## Minimum direct gap, mean nearest-neighbour distance and formation energy of crystals that contain silicon

The table contains 11 crystals that contain silicon. For each crystal it shows the minimum direct gap, mean nearest-neighbour distance and formation energy, calculated with PBE in CP2K.

```
crystal	minimum direct gap (eV)	mean nearest-neighbour distance (Å)	formation energy (eV/atom)
Si5GeSn2 (Cmm2)	0.313	2.468	0.1315
SiGe2 (Pmn2_1)	0.592	2.438	0.0361
Si5SnC6 (P31m)	2.647	1.915	-0.0408
Si4GeC5 (I-4m2)	1.837	1.907	-0.1271
Si2N2O (Imm2)	4.665	1.677	-1.5781
WSi2PbO8 (Pm)	0.824	1.838	-1.9990
SiGeO4 (Ima2)	3.772	1.662	-2.0338
Sr2Si2GeO8 (P4bm)	3.372	1.788	-2.5913
Ti3SiO8 (Cmmm)	1.514	1.875	-2.8602
Al2SiO5 (Pnma)	5.116	1.689	-2.9020
ZrSiO4 (P4/nbm)	3.398	1.770	-2.9646
```

In general, the minimum direct gap is smaller where the mean nearest-neighbour distance is larger, although there are exceptions. The tendency does not hold for Si5SnC6 and WSi2PbO8. For Si5SnC6, the mean nearest-neighbour distance is 1.915 Å and the minimum direct gap is 2.647 eV. For WSi2PbO8, they are 1.838 Å and 0.824 eV. So Si5SnC6 has the larger mean nearest-neighbour distance but the larger minimum direct gap. A further exception is Al2SiO5 compared with SiGeO4. The mean nearest-neighbour distance of Al2SiO5 is larger (1.689 Å versus 1.662 Å), while its minimum direct gap is larger (5.116 eV versus 3.772 eV). Al2SiO5 has the largest minimum direct gap, 5.116 eV. Si5GeSn2 has the smallest, 0.313 eV.